**Crystals of space group P2/m that contain platinum: calculated maximum atomic spin moments**

This screening covered 7 crystals of space group P2/m that contain platinum. Their maximum atomic spin moments were computed with r2SCAN in VASP 6.6.1 and are collected in the table. The crystal structures used here had been relaxed beforehand with PBE. Keep in mind that the mean atomic mass is taken from the formula and is not an output of the calculations.

| crystal | mean atomic mass (u) | max. spin moment of an atom (μB) |
|---|---|---|
| Pt3RhO8 | 68.0 | 0.5 |
| Co4Ni8PdPt | 71.9 | 2.0 |
| Ni5Pt | 81.4 | 0.8 |
| Fe2NiPt | 91.4 | 3.0 |
| Fe2CoPt | 91.4 | 3.0 |
| Mn5Pd3Pt2 | 98.4 | 4.1 |
| MnFe2Pt3 | 125.3 | 4.0 |

Crystals with a higher mean atomic mass tend to have a larger maximum atomic spin moment as well, though not without exceptions. Ni5Pt goes against the trend when set beside Co4Ni8PdPt. Its mean atomic mass is higher, 81.4 u against 71.9 u, while its maximum atomic spin moment is smaller, 0.8 μB against 2.0 μB. The maximum atomic spin moment ranges from 0.5 μB for Pt3RhO8 to 4.1 μB for Mn5Pd3Pt2.